**Table of Young's modulus, elastic constant C44 and elastic constant C33 for crystals of space group P4mm**

I calculated the Young's modulus, elastic constant C44 and elastic constant C33 of 14 crystals of space group P4mm with SevenNet-l3i5, using SevenNet 0.13.0, and put the results in the table below.

```
crystal      Young's modulus (GPa)  C44 (GPa)  C33 (GPa)
ZrHf2TiN4                    319.2       98.5        475
Sr2HfTiO6                    200.4       73.2        195
Mn3GaCo3Sn                   197.3      124.9        250
RuWSi3Ge                     195.0       71.2        561
CoNiCu2                      190.5      102.3        291
Mg2ZnCuO4                    170.4       84.7        197
Al3NiRhRu                    151.3       54.6        249
Mn3Co3Sn2                    126.4      103.7         54
ScNbFeRu                     101.7       37.5        147
CsNbO3                        77.0       22.3         61
Sr2Li2SeSF2                   72.6       29.0         80
Mn2Cu2BiAs                    65.0       18.0        100
CdFeCoPb                      52.4       19.1        109
CaZrO3                        49.6        0.8         78
```

I get the highest elastic constant C33 for RuWSi3Ge, 561 GPa, and the lowest elastic constant C33 for Mn3Co3Sn2, 54 GPa. Crystals with a higher elastic constant C33 mostly have a higher Young's modulus as well, though not in every case. It doesn't hold for every pair. For CdFeCoPb I get an elastic constant C33 of 109 GPa and a Young's modulus of 52.4 GPa, for Mn3Co3Sn2 an elastic constant C33 of 54 GPa and a Young's modulus of 126.4 GPa, so CdFeCoPb has the higher elastic constant C33 but its Young's modulus is lower. The 3 crystals that contain ruthenium have a mean elastic constant C33 of 319 GPa, the others one of 172 GPa. Whether all of these crystals can be made is not something these calculations show. Some of them exist only on paper.